**Calculated values of minimum direct gaps for crystals that contain thallium**

We calculated the minimum direct gaps of 8 crystals that contain thallium with PBEsol in Quantum ESPRESSO 7.5. The table reports the results. Before these calculations, the structures were relaxed with PBE. Unlike the other columns, the mean atomic mass requires no calculation beyond the formula.

| crystal | structure | minimum direct gap (eV) | mean atomic mass (u) |
|---|---|---|---|
| Tl3Br2Cl | P-6m2 | 2.01 | 135 |
| Tl3SbTe3 | R3m | 0.60 | 160 |
| Tl3PBr6 | Fm-3m | 0.61 | 112 |
| NaTiTlF6 | F-43m | 3.87 | 43 |
| YTl2AuCl6 | Fm-3m | 2.45 | 91 |
| TlBiTe2 | R-3m | 0.41 | 167 |
| CsTlPb2F6 | R3 | 3.89 | 87 |
| InTlBrCl | P4mm | 1.66 | 109 |

Of all crystals in the table, CsTlPb2F6 has the largest minimum direct gap, at 3.89 eV. The smallest minimum direct gap belongs to TlBiTe2, at 0.41 eV. Crystals with a larger minimum direct gap tend to have a lower mean atomic mass. Tl3Br2Cl and Tl3PBr6 form an exception. The minimum direct gap of Tl3Br2Cl (2.01 eV) is larger than that of Tl3PBr6 (0.61 eV). Even so, the mean atomic mass of Tl3Br2Cl (135 u) is higher than that of Tl3PBr6 (112 u).